Table below has 11 films with (11-20) faces. Columns: electron affinity and band gap. All values calculated with r2SCAN in VASP. Structures were relaxed beforehand with a different method, PBEsol.

| crystal | crystal structure | film | electron affinity (eV) | band gap (eV) |
|---|---|---|---|---|
| HgCdTe2(11-20) | R3m | 9.2 Å | 4.0 | 1.29 |
| Al5As2P3(11-20) | R3m | 3.9 Å | 3.7 | 2.44 |
| Cd2AsCl(11-20) | P3m1 | 6.6 Å | 4.1 | 1.32 |
| YScAlN3(11-20) | P3m1 | 4.8 Å | 2.6 | 0.91 |
| InN(11-20) | – | 7 Å, In at the surface | 4.8 | 0.75 |
| YAlN2(11-20) | P3m1 | 6.9 Å | 1.6 | 2.01 |
| SiGe2(11-20) | P3m1 | 4.0 Å, H-capped | 2.7 | 2.40 |
| Zn3CdO4(11-20) | P3m1 | 8.2 Å | 4.7 | 1.34 |
| K4HgP2(11-20) | R-3m | 5.6 Å | 1.3 | 0.83 |
| Cd5SeS4(11-20) | R3m | 4.2 Å | 3.7 | 2.45 |
| Zn5Cd3Hg2O10(11-20) | – | 8 Å, Hg at the surface | 4.9 | 1.39 |

Band gap shows no clear dependence on electron affinity in these rows. Zn5Cd3Hg2O10(11-20) has the largest electron affinity in the table, 4.9 eV. K4HgP2(11-20) has the smallest, 1.3 eV. 5 crystals contain cadmium. Their mean electron affinity is 4.3 eV. The others average 2.8 eV.